Change in volume per atom and distance to the site's neighbours computed for a set of point defects in crystals that contain nitrogen

For 11 point defects in crystals that contain nitrogen, the change in volume per atom and distance to the site's neighbours were calculated with PET-OMat-S in UPET and are given in the table.

```
crystal,crystal structure,defect,change in volume (%),mean distance to neighbours (Å)
Ga2PN,P3m1,"Ge-doped, cell of 36 atoms",0.205,1.94
Ti2CN,R-3m,6.25% W,0.321,2.15
InAlN2,P3m1,"Co-doped, cell of 36 atoms",0.522,2.05
Ti2NbN3,Pmmm,8.33% C,0.524,2.12
HfTiN2,P4/nmm,12.5% C,0.941,2.24
AlIn2PN2,P3m1,"Se-doped, cell of 36 atoms",0.984,2.53
TaNbN2,Pmm2,25% C,1.127,2.24
Zr2Ti2C3N,R3m,25% Nb,1.172,2.26
Hf5TaCN5,P3m1,"P-doped, cell of 48 atoms",1.833,2.42
Hf2Ti2C3N,R-3m,8.33% P,2.922,2.42
Al2GaN3,Cm,"S-doped, cell of 36 atoms",3.308,2.25
```

Se-doped AlIn2PN2 has the largest distance to the site's neighbours in the set, 2.53 Å, while Ge-doped Ga2PN has the smallest distance to the site's neighbours, 1.94 Å. A larger change in volume per atom mostly goes with a larger distance to the site's neighbours in this table. S-doped Al2GaN3 has a larger change in volume per atom than Se-doped AlIn2PN2, 3.308 % against 0.984 %. Its distance to the site's neighbours is nevertheless smaller, 2.25 Å against 2.53 Å.